Crystals of space group P4/nmm: elastic constant C33 and lattice parameter a from calculation

Each of the 8 crystals of space group P4/nmm in this table has its elastic constant C33 and lattice parameter a from an AM05 calculation run in SIESTA.

```
crystal  C33 (GPa)   a (Å)
MoSiAs      300.50  3.4432
SrGeN2      194.87  3.8140
CaClF        69.53  3.8845
SnClF        61.71  4.0179
PbClF        71.76  4.1167
BaClF        66.14  4.4080
NaMgSb       51.17  4.6280
NaMgBi       42.51  4.7083
```

At the top stands MoSiAs, whose elastic constant C33 of 300.50 GPa is the highest in the table. At the other end lies NaMgBi, at 42.51 GPa. A larger lattice parameter a generally goes with a lower elastic constant C33 here, although individual crystals may not follow it.

PbClF and CaClF do not fit the pattern. The lattice parameter a of PbClF, 4.1167 Å, is larger than that of CaClF, 3.8845 Å, but its elastic constant C33 is higher: 71.76 GPa versus 69.53 GPa. Averaged over the 4 crystals that contain chlorine, the elastic constant C33 comes to 67.28 GPa. For the others it is 147.26 GPa.